Listed here are 8 antimony-doped crystals that contain cobalt with their distance to the site's neighbours, density of states near the Fermi level and substitution energy, calculated at the r2SCAN level using the unnamed code.

```
crystal      crystal structure                      defect  mean distance to neighbours (Å)  DOS within 0.4 eV of the Fermi level (states/eV per atom)  substitution energy (eV)
CoSn2                   I4/mcm  Sb-doped, cell of 24 atoms                           3.1402                                                      0.490                       0.2
Co3PdSi3Ge                  R3  Sb-doped, cell of 32 atoms                           2.7136                                                      0.389                       1.5
Ti3Co3SiGe2                P-6  Sb-doped, cell of 27 atoms                           2.6602                                                      0.690                       0.9
AlCo2Si2                 P-3m1  Sb-doped, cell of 45 atoms                           2.6585                                                      0.301                       1.7
Co                         hcp  Sb-doped, cell of 36 atoms                           2.5814                                                      0.821                       1.0
MnCo2Si                Heusler  Sb-doped, cell of 32 atoms                           2.5135                                                      0.290                       1.8
Co2NiSi6                 P-3m1  Sb-doped, cell of 36 atoms                           2.4152                                                      0.200                       1.9
HfCo4Ge6                 I-42m  Sb-doped, cell of 33 atoms                           2.4079                                                      0.508                       1.0
```

A higher density of states near the Fermi level usually goes with a lower substitution energy in this table. Sb-doped Co does not fit this tendency: its density of states near the Fermi level is higher than that of Sb-doped CoSn2 (0.821 states/eV per atom against 0.490 states/eV per atom), yet its substitution energy is higher (1.0 eV against 0.2 eV). The substitution energy ranges from 0.2 eV for Sb-doped CoSn2 to 1.9 eV for Sb-doped Co2NiSi6. Averaged over the 5 crystals that contain silicon, the substitution energy is 1.6 eV. For the rest of the table, the mean is 0.7 eV. All defects considered here are neutral. Their energies are given for atoms exchanged with the pure elements.